### Poisson's ratio, lattice parameter a and Young's modulus of crystals of the CsCl type

This page collects 20 crystals of the CsCl type together with their Poisson's ratio, lattice parameter a and Young's modulus, which we calculated with PET-OMAD-S using UPET.

| crystal | Poisson's ratio | a (Å) | Young's modulus (GPa) |
|---|---|---|---|
| OsSi | 0.296 | 2.9343 | 350 |
| AlRh | 0.278 | 2.9697 | 253 |
| BeNi | 0.291 | 2.5848 | 223 |
| VW | 0.380 | 3.0519 | 169 |
| CuIr | 0.391 | 2.9366 | 162 |
| NbMo | 0.371 | 3.1940 | 156 |
| AlPd | 0.344 | 3.0421 | 144 |
| LuRu | 0.323 | 3.2870 | 140 |
| ScRu | 0.345 | 3.1641 | 131 |
| InPd | 0.371 | 3.2478 | 98 |
| LuPd | 0.347 | 3.3952 | 93 |
| HfCu | 0.384 | 3.1978 | 88 |
| ScAg | 0.333 | 3.3803 | 86 |
| MgZr | 0.316 | 3.4821 | 77 |
| LuHg | 0.332 | 3.5906 | 76 |
| CaHg | 0.262 | 3.7184 | 56 |
| TiMo | 0.448 | 3.1262 | 51 |
| CdAg | 0.415 | 3.3082 | 46 |
| LiMg | 0.247 | 3.4084 | 38 |
| SrTl | 0.321 | 4.0277 | 29 |

Sorting the table by lattice parameter a shows the Young's modulus mostly falling, so crystals with a larger lattice parameter a usually have a lower Young's modulus. LuPd and TiMo break the pattern: LuPd has the larger lattice parameter a of the two (3.3952 Å versus 3.1262 Å), and still its Young's modulus (93 GPa) is higher than that of TiMo (51 GPa).